Band gap, density and volume per atom in crystals of space group Pm that contain tellurium

For 11 crystals of space group Pm that contain tellurium, we calculated the band gap, density and volume per atom with PBE, using VASP. The results are collected in the table that follows. It is well known that PBE tends to give band gaps below the measured values.

```
crystal,band gap (eV),density (g/cm³),volume per atom (Å³)
Zn4Hg4Te4SeS3,0.0,6.4,28.547
Hg8Te3Se3S2,0.0,7.4,32.065
Ge2TeSe,0.2,5.6,26.221
Ge3SnTe2Se2,0.3,5.7,27.213
Bi2Sb2Te3Se3,0.4,6.4,33.453
Sn2Pb2TeSeS2,0.4,6.6,29.122
NbBiTe5,0.6,4.2,53.584
Sc3BiTe4Se2,0.9,5.3,31.575
Zn4Cd2SnPbTe8,0.9,5.6,33.856
Hf4Te3SO20,1.5,4.8,17.829
Mg8TeSeS6,2.0,2.5,24.695
```

The density and the band gap are broadly linked in an inverse way, in that crystals with a higher density mostly show a smaller band gap. The tendency does not hold everywhere. Compared with Ge2TeSe, Bi2Sb2Te3Se3 has a higher density (6.4 g/cm³ against 5.6 g/cm³) but a larger band gap (0.4 eV against 0.2 eV). No crystal here exceeds Hg8Te3Se3S2 in density, which reaches 7.4 g/cm³, and none falls below Mg8TeSeS6, at 2.5 g/cm³.